## Crystals that contain zinc: minimum direct gaps

For 12 crystals that contain zinc, the minimum direct gaps were calculated with G0W0@PBE, using ABINIT 10.8.3. The results are given in the following table. The crystal structures had been relaxed beforehand with PBE. The mean atomic mass given in the table was not a result of the calculations but followed directly from the chemical formula.

\begin{tabular}{lrr}
\hline
crystal & mean atomic mass (u) & minimum direct gap (eV) \\
\hline
ZnO (rock salt) & 41 & 2.969 \\
Zn2SeS (P-4m2) & 60 & 2.291 \\
CaZn2N2 (P-3m1) & 40 & 1.016 \\
ZnTe (P6\_422) & 96 & 0.659 \\
MgZnSe2 (P-4m2) & 62 & 2.728 \\
ZnF2 (rutile) & 34 & 6.722 \\
KZnF3 (cubic perovskite) & 32 & 8.403 \\
MgZn2SeS2 (P3m1) & 50 & 2.583 \\
MgZnO2 (P-4m2) & 30 & 3.496 \\
MgZn2O3 (P-3m1) & 34 & 3.107 \\
ZnCdTe2 (P-4m2) & 108 & 1.329 \\
SrZn2N2 (P-3m1) & 49 & 0.730 \\
\hline
\end{tabular}

The minimum direct gap was largest for KZnF3, at 8.403 eV, and smallest for ZnTe, at 0.659 eV. On the whole, the mean atomic mass decreased as the minimum direct gap increased, so that crystals with a larger minimum direct gap mostly had a lower mean atomic mass. This did not hold for MgZnSe2 and CaZn2N2. The minimum direct gap of MgZnSe2, 2.728 eV, exceeded that of CaZn2N2, 1.016 eV, but the mean atomic mass of MgZnSe2 was higher, at 62 u against 40 u. Zn2SeS and SrZn2N2 also departed from the tendency: the minimum direct gap of Zn2SeS was larger (2.291 eV compared with 0.730 eV), but its mean atomic mass (60 u) was higher than the mean atomic mass of SrZn2N2 (49 u).